**Maximum zone-centre phonon frequency without LO shift, minimum optical phonon frequency and mean nearest-neighbour distance of crystals that contain hafnium from calculation**

The following table reports calculated maximum zone-centre phonon frequency without LO shift, minimum optical phonon frequency and mean nearest-neighbour distance for 16 crystals that contain hafnium, obtained with MACE-MPA-0 in MACE. The mean atomic mass listed in the table is not a calculated quantity but follows directly from the chemical formula.

| crystal | structure | mean atomic mass (u) | max. phonon at Γ, no LO shift (cm⁻¹) | min. optical phonon at Γ (cm⁻¹) | mean nearest-neighbour distance (Å) |
|---|---|---|---|---|---|
| Sr3Zr2HfO9 | P-3m1 | 51.2 | 806.39 | -133 | 2.2522 |
| HfWO5 | Pm | 63.2 | 836.18 | -99 | 1.9340 |
| ZrHfMo2O8 | C222 | 49.1 | 711.12 | 101 | 2.0617 |
| SrHf3O6 | R32 | 71.9 | 653.03 | -227 | 2.1001 |
| HfAu2 | I4/mmm | 190.8 | 148.62 | 96 | 2.8842 |
| Hf3Si3N8 | Pm | 52.3 | 798.14 | 50 | 1.8233 |
| CaMgHfGe2 | Cmmm | 77.6 | 237.68 | 61 | 2.7454 |
| ZrHf2GeSe8 | R3m | 96.1 | 215.21 | -56 | 2.7136 |
| Ba3HfGeO7 | I4mm | 64.6 | 618.00 | -180 | 2.1968 |
| La2HfN2O2 | P-6m2 | 73.8 | 539.74 | 21 | 2.2883 |
| Zr3HfO8 | Immm | 48.3 | 728.76 | 66 | 2.1099 |
| Hf2SiGe | Pmmm | 114.4 | 292.87 | 44 | 2.7222 |
| HfV3Se8 | P1 | 80.3 | 216.51 | 53 | 2.5541 |
| ZrHf4N5 | R-3m | 87.5 | 460.25 | 70 | 2.2598 |
| HfWSi4 | Amm2 | 79.1 | 395.10 | 55 | 2.5212 |
| ZrHf2TiSe8 | C222 | 94.0 | 201.96 | -84 | 2.5985 |

The maximum zone-centre phonon frequency without LO shift and the mean nearest-neighbour distance are inversely correlated: where the maximum zone-centre phonon frequency without LO shift is higher, the mean nearest-neighbour distance is usually smaller. Comparing Sr3Zr2HfO9 and ZrHfMo2O8 shows a deviation from this behaviour, since Sr3Zr2HfO9 combines a higher maximum zone-centre phonon frequency without LO shift (806.39 cm⁻¹ against 711.12 cm⁻¹) with a mean nearest-neighbour distance that is larger (2.2522 Å against 2.0617 Å). Values of the mean nearest-neighbour distance span the interval between 1.8233 Å, found for Hf3Si3N8, and 2.8842 Å, found for HfAu2. Negative values in the phonon table should be read as imaginary frequencies. Their presence shows that the structure, as given, is not dynamically stable.